**Crystals that contain magnesium compared by band gap and effective hole mass**

Here are 12 crystals that contain magnesium, each with its band gap and effective hole mass. None of these numbers is measured. They come from LDA calculations that I ran in Quantum ESPRESSO 7.5. The structures themselves come from an earlier relaxation with PBEsol.

```
crystal,band gap (eV),hole mass (mₑ)
MgHgSe2 (P-4m2),0.424,0.1
MgZn2Cd3Te6 (P31m),0.915,0.2
MgZn6HgS8 (P3m1),0.956,0.5
MgCdSe2 (P3m1),1.144,0.3
MgZnO2 (I-42d),1.982,1.0
SrMgSe2 (R-3m),2.121,0.3
MgTe (wurtzite),2.271,0.4
Mg3CdS4 (P-43m),2.489,0.6
MgSnO3 (R-3),2.691,1.8
MgS (zinc blende),3.217,0.6
MgSe2O5 (C2/c),3.246,1.9
Mg4H7F (Amm2),3.622,1.3
```

Crystals with a larger effective hole mass mostly turn out to have a larger band gap as well. The rule does not hold for MgZn6HgS8 compared with SrMgSe2. Its effective hole mass is larger (0.5 mₑ versus 0.3 mₑ), but its band gap is smaller (0.956 eV versus 2.121 eV). I found another exception in MgZnO2 and MgTe. Although MgZnO2 has the larger effective hole mass of the two, 1.0 mₑ versus 0.4 mₑ, its band gap is smaller: 1.982 eV against 2.271 eV for MgTe. The 3 crystals that contain zinc average 1.284 eV in band gap. The remaining ones average 2.358 eV. If I sort the table by band gap, Mg4H7F comes out on top at 3.622 eV and MgHgSe2 at the bottom at 0.424 eV.